## Density and volume per atom of crystals that contain scandium

The table below lists the density and volume per atom of 11 crystals that contain scandium, as calculated with PBE in the unnamed code. The mean atomic mass listed here is derived from the formula, not computed by the workflow.

<table>
<tr><th>crystal</th><th>mean atomic mass (u)</th><th>density (g/cm³)</th><th>volume per atom (Å³)</th></tr>
<tr><td>ScPb (WC type)</td><td>126</td><td>8.154</td><td>25.7</td></tr>
<tr><td>ScTa3F (Cmmm)</td><td>121</td><td>10.495</td><td>19.2</td></tr>
<tr><td>Sc5SbSe2 (I4/mcm)</td><td>63</td><td>5.022</td><td>20.8</td></tr>
<tr><td>ScInSbP3 (P4/mmm)</td><td>62</td><td>4.334</td><td>23.9</td></tr>
<tr><td>LaScF2 (P6/mmm)</td><td>55</td><td>3.591</td><td>25.6</td></tr>
<tr><td>ScAl2As3 (P-62m)</td><td>54</td><td>4.601</td><td>19.5</td></tr>
<tr><td>Sc5S (P-3m1)</td><td>43</td><td>3.077</td><td>23.1</td></tr>
<tr><td>Sc6H (Cmmm)</td><td>39</td><td>3.071</td><td>20.9</td></tr>
<tr><td>ScAl4 (P6/mmm)</td><td>31</td><td>2.449</td><td>20.7</td></tr>
<tr><td>Sc2BF2 (P3m1)</td><td>28</td><td>2.669</td><td>17.3</td></tr>
<tr><td>ScAl7N8 (P3m1)</td><td>22</td><td>3.237</td><td>11.1</td></tr>
</table>

The highest density in this set belongs to ScTa3F (10.495 g/cm³), and the lowest density belongs to ScAl4 (2.449 g/cm³). The two properties tend to move together: where the mean atomic mass is higher, the density is usually higher too. Not every pair fits the tendency. The mean atomic mass of Sc6H (39 u) is higher than that of ScAl7N8 (22 u), but the density of Sc6H, 3.071 g/cm³, is lower than the 3.237 g/cm³ found for ScAl7N8. The lower density of Sc6H compared with ScAl7N8 comes from the space its atoms occupy rather than from their mass. Its volume per atom is 20.9 Å³, compared with 11.1 Å³ for ScAl7N8, and this outweighs the heavier atoms.